# Notes on density of states near the Fermi level, density and formation energy of crystals of space group Cm

Below are the density of states near the Fermi level, density and formation energy for 10 crystals of space group Cm. All values are my own calculations, done with LDA in CP2K.

| crystal | DOS within 0.2 eV of the Fermi level (states/eV per atom) | density (g/cm³) | formation energy (eV/atom) |
|---|---|---|---|
| Sb2As2Te3Se3 | 0.070 | 6.3 | −0.0606 |
| Ga4AsN3 | 0.076 | 6.0 | −0.3881 |
| Si4GeSn3 | 0.105 | 4.6 | 0.1688 |
| Si5GeC4 | 0.113 | 3.6 | 0.1881 |
| SiC | 0.160 | 3.3 | 0.4512 |
| SnC7 | 0.216 | 4.2 | 0.7629 |
| Ga3BSb3N | 0.250 | 5.9 | 0.0924 |
| GeTe3S | 0.309 | 5.9 | 0.0154 |
| Cd2Si2Sb3I3 | 0.357 | 6.1 | −0.1740 |
| AlSb | 0.466 | 5.5 | 0.0726 |

I get the highest density of states near the Fermi level for AlSb, at 0.466 states/eV per atom, and the lowest density of states near the Fermi level for Sb2As2Te3Se3, at 0.070 states/eV per atom. There is no clear tendency linking density of states near the Fermi level and density among these entries. Taking only the 4 crystals that contain antimony, I get a mean density of states near the Fermi level of 0.286 states/eV per atom, against 0.163 states/eV per atom for all other entries.